Calculated electron affinity, ionisation energy and minimum direct gap for a set of films with (11-20) faces that contain phosphorus

Here we give the electron affinity, ionisation energy and minimum direct gap for 12 films with (11-20) faces that contain phosphorus. These are calculated values, obtained with PBEsol in the unnamed plane-wave code.

```
crystal            crystal structure                    film  electron affinity (eV)  ionisation energy (eV)  minimum direct gap (eV)
In5As3P2(11-20)                  R3m                   6.4 Å                    4.59                     5.0                     0.75
In2AsP(11-20)                    R3m                  10.6 Å                    4.16                     5.0                     0.86
MgZn2P2(11-20)                     –  8 Å, Zn at the surface                    3.74                     4.6                     0.90
In2TlP3(11-20)                  P3m1                   6.3 Å                    4.54                     5.1                     0.96
In5Sb2P3(11-20)                  R3m                   8.7 Å                    3.92                     4.9                     1.00
AlIn4Sb2P3(11-20)                R3m                   8.6 Å                    3.99                     5.0                     1.05
AlGaInP3(11-20)                 P3m1                   7.9 Å                    4.20                     5.5                     1.53
Al4PN3(11-20)                   P3m1                   4.9 Å                    3.72                     5.1                     1.59
In5P3N2(11-20)                   R3m                   3.9 Å                    3.90                     5.5                     1.59
Ga4SbAsP2(11-20)                 R3m                   4.0 Å                    3.74                     5.3                     1.67
Ga3As2P(11-20)                  P3m1                   3.9 Å                    3.74                     5.3                     1.81
GaIn4P5(11-20)                   R3m                   4.1 Å                    3.71                     5.5                     1.96
```

Crystals with a larger electron affinity tend to have a smaller minimum direct gap, though not without exceptions. AlGaInP3(11-20) goes against the trend when set beside MgZn2P2(11-20). Its electron affinity is larger, 4.20 eV against 3.74 eV, while its minimum direct gap is larger, 1.53 eV against 0.90 eV. Although the electron affinity of MgZn2P2(11-20) (3.74 eV) is close to that of GaIn4P5(11-20) (3.71 eV), their minimum direct gap differs clearly, at 0.90 eV and 1.96 eV.